Volume per atom, density and band gap of crystals of space group Cm

We have now calculated the volume per atom, density and band gap for 8 crystals of space group Cm, using PBE+D3(BJ) in GPAW, and the results are collected in the table. The mean atomic mass needs no calculation, since the formula fixes it.

| crystal | volume per atom (Å³) | density (g/cm³) | mean atomic mass (u) | band gap (eV) |
|---|---|---|---|---|
| AlGa3O6 | 10.7 | 5.172 | 33 | 2.272 |
| W4Se7S | 19.5 | 9.365 | 110 | 0.840 |
| VSn2Se3S3 | 22.1 | 5.197 | 69 | 0.000 |
| ZrMoTe2Se2 | 23.9 | 6.965 | 100 | 0.000 |
| Ga5In3TeSe7 | 27.0 | 5.282 | 86 | 0.480 |
| Ta2Br5Cl3 | 27.1 | 5.309 | 87 | 0.900 |
| BiSb3Te3SeS2 | 28.2 | 6.487 | 110 | 0.509 |
| Bi2IBr | 37.1 | 6.998 | 156 | 0.401 |

W4Se7S comes out on top for density with 9.365 g/cm³, while AlGa3O6 sits at the bottom with 5.172 g/cm³. As a rough rule here, the higher the mean atomic mass, the higher the density. BiSb3Te3SeS2 and ZrMoTe2Se2 go against this. The mean atomic mass of BiSb3Te3SeS2 is higher (110 u versus 100 u), but its density, 6.487 g/cm³, is lower than the 6.965 g/cm³ of ZrMoTe2Se2. Although the atoms of BiSb3Te3SeS2 are heavier than those of ZrMoTe2Se2, BiSb3Te3SeS2 is less dense. Each atom in BiSb3Te3SeS2 occupies 28.2 Å³, compared with 23.9 Å³ in ZrMoTe2Se2, and that larger volume accounts for the difference.